**Crystals that contain zinc: Grüneisen parameter, linear thermal expansion coefficient at 300 K and formation energy**

For 7 crystals that contain zinc, the table gives the Grüneisen parameter, linear thermal expansion coefficient at 300 K and formation energy that VASP yields at the PBEsol level.

<table>
<tr><th>crystal</th><th>structure</th><th>Grüneisen parameter at 300 K</th><th>linear thermal expansion at 300 K (×10⁻⁶/K)</th><th>formation energy (eV/atom)</th></tr>
<tr><td>MgZnO2</td><td>Cm</td><td>0.61</td><td>4.14</td><td>-2.10</td></tr>
<tr><td>Mg3ZnS4</td><td>P-43m</td><td>0.56</td><td>4.99</td><td>-1.25</td></tr>
<tr><td>Zn2SeS</td><td>P-4m2</td><td>0.81</td><td>6.91</td><td>-0.73</td></tr>
<tr><td>ZnAlGaSe4</td><td>I-4</td><td>0.62</td><td>8.01</td><td>-0.70</td></tr>
<tr><td>Li4Zn4As3P</td><td>P-43m</td><td>1.34</td><td>15.98</td><td>-0.51</td></tr>
<tr><td>ZnGeAs2</td><td>I-42d</td><td>0.73</td><td>6.13</td><td>-0.13</td></tr>
<tr><td>MgZnCu2</td><td>Heusler</td><td>2.27</td><td>21.40</td><td>-0.09</td></tr>
</table>

The formation energy ranges from -2.10 eV/atom for MgZnO2 to -0.09 eV/atom for MgZnCu2. Crystals with a higher formation energy mostly have a larger Grüneisen parameter as well. An exception is Mg3ZnS4, whose formation energy of -1.25 eV/atom is higher than that of MgZnO2 (-2.10 eV/atom), while its Grüneisen parameter, 0.56, is smaller than that of MgZnO2, 0.61. Splitting the table, we find a mean formation energy of -1.15 eV/atom for the 3 crystals that contain magnesium and of -0.52 eV/atom for all others.